**Crystals of two elements compared by shear modulus, transverse speed of sound and longitudinal speed of sound**

Listed below are shear modulus, transverse speed of sound and longitudinal speed of sound of 8 crystals of two elements. Every value was calculated with PBEsol+D3 using SIESTA 5.4.2.

| crystal | structure | shear modulus (GPa) | transverse speed of sound (km/s) | longitudinal speed of sound (km/s) |
|---|---|---|---|---|
| GaAs | zinc blende | 42.67 | 2.84 | 4.924 |
| GaP | zinc blende | 49.84 | 3.46 | 5.984 |
| Li2S | P6_3/mmc | 24.74 | 3.83 | 6.646 |
| GaN | zinc blende | 100.24 | 4.05 | 7.166 |
| AlP | zinc blende | 45.11 | 4.37 | 7.899 |
| AlN | wurtzite | 118.39 | 6.02 | 10.479 |
| AlN | NiAs type | 194.01 | 6.94 | 11.216 |
| BP | zinc blende | 159.36 | 7.30 | 11.204 |

Of the crystals in the table, AlN (NiAs type) has the highest shear modulus, 194.01 GPa, and Li2S the lowest shear modulus, 24.74 GPa. As a rule, a higher shear modulus goes with a higher longitudinal speed of sound in this table. GaAs runs against this: its shear modulus is higher than that of Li2S (42.67 GPa against 24.74 GPa), yet its longitudinal speed of sound, 4.924 km/s, is lower than the 6.646 km/s of Li2S. A mean shear modulus of 137.55 GPa belongs to the 3 crystals that contain nitrogen. For the remaining crystals it is 64.34 GPa.